Crystals that contain tungsten: calculated maximum zone-centre phonon frequency without LO shift, volume per atom and minimum optical phonon frequency

For 18 crystals that contain tungsten, the maximum zone-centre phonon frequency without LO shift, volume per atom and minimum optical phonon frequency were obtained from PET-OMAD-S calculations in UPET 0.3.1 and are collected in the following table.

```
crystal             max. phonon at Γ, no LO shift (cm⁻¹)  volume per atom (Å³)  min. optical phonon at Γ (cm⁻¹)
W3MoO12 (P4)                                     1039.44                  13.6                          -129.35
Ta3WSi4C8 (I-4m2)                                 749.10                  12.0                            78.40
TiWO4 (Pmmm)                                      741.37                  10.8                           -76.53
VWC (Pmn2_1)                                      719.83                  11.5                           122.58
TiWO4 (Pnc2)                                      706.66                  10.7                          -109.84
ZrTaWC3 (P3m1)                                    699.38                  11.2                            99.57
MgW2O6 (P-31m)                                    682.58                  11.2                          -298.05
Ti2WMoSi4 (Pmm2)                                  446.47                  14.3                           123.99
LiW6Se8 (R-3)                                     394.17                  19.9                           -91.85
ZrW3Si7Ge (I4mm)                                  386.73                  14.2                           126.72
W4Si3Ge5 (Imm2)                                   353.92                  14.3                           130.77
SrCaW2Se6 (P4/mmm)                                334.11                  24.1                           -95.04
WMo3 (Cmmm)                                       250.53                  15.4                           102.49
WSe3 (ReO3 type)                                  250.46                  29.1                           -31.37
TiW2 (I4/mmm)                                     249.42                  15.7                           163.51
W2Mo (I4/mmm)                                     247.71                  15.6                           143.83
WMo2 (CdI2 type)                                  232.22                  15.5                           173.16
NiW3 (Cu3Au type)                                 208.19                  14.4                           137.33
```

On the whole, crystals with a higher maximum zone-centre phonon frequency without LO shift are found to have a smaller volume per atom. Contrary to this tendency, SrCaW2Se6 has a higher maximum zone-centre phonon frequency without LO shift than NiW3 (334.11 cm⁻¹ against 208.19 cm⁻¹), while its volume per atom is larger (24.1 Å³ against 14.4 Å³). An additional counterexample is provided by W3MoO12 relative to TiWO4 (Pnc2). The higher maximum zone-centre phonon frequency without LO shift is found for W3MoO12 (1039.44 cm⁻¹, as opposed to 706.66 cm⁻¹), while the volume per atom of W3MoO12, at 13.6 Å³, is larger than that of TiWO4 (Pnc2) at 10.7 Å³. The mean volume per atom amounts to 24.4 Å³ for the 3 crystals that contain selenium and to 13.4 Å³ for the others. Among the crystals considered, WSe3 has the largest volume per atom, at 29.1 Å³, while the smallest volume per atom, 10.7 Å³, is obtained for TiWO4 (Pnc2). The maximum zone-centre phonon frequency without LO shift of WSe3 and TiW2 is almost the same (250.46 cm⁻¹ and 249.42 cm⁻¹), but their volume per atom differs clearly (29.1 Å³ and 15.7 Å³). As is conventional, imaginary phonon frequencies are reported as negative numbers in the table. A structure for which such a frequency is found is not stable in this form.